This table brings together 7 crystals of space group R3 and reports their formation energy and minimum direct gap, which we compute with PBEsol in ABINIT. The formula alone determines the mean atomic mass, so this column is not a calculated result.

\begin{tabular}{lrrr}
\hline
crystal & formation energy (eV/atom) & minimum direct gap (eV) & mean atomic mass (u) \\
\hline
KLiTaNbO6 & -2.621 & 4.061 & 42 \\
Li2ZrMoO6 & -2.492 & 3.178 & 30 \\
HfZn2SiO6 & -2.439 & 3.494 & 43 \\
LiTaNbAgO6 & -2.303 & 2.574 & 48 \\
HfZn2GeO6 & -2.146 & 3.087 & 48 \\
HfZn2SnO6 & -2.135 & 2.688 & 52 \\
GaIn2BiO6 & -1.549 & 2.386 & 60 \\
\hline
\end{tabular}

As a rule, the crystals with the higher formation energy also show the higher mean atomic mass. One exception involves Li2ZrMoO6 and KLiTaNbO6. Although Li2ZrMoO6 has the higher formation energy, with −2.492 eV/atom against −2.621 eV/atom, its mean atomic mass of 30 u is lower than that of KLiTaNbO6, 42 u. At the top of the range in formation energy stands GaIn2BiO6 with −1.549 eV/atom. At the bottom stands KLiTaNbO6 with −2.621 eV/atom. The formation energy climbs step by step as one element descends its group: HfZn2SiO6 −2.439 eV/atom, HfZn2GeO6 −2.146 eV/atom, HfZn2SnO6 −2.135 eV/atom.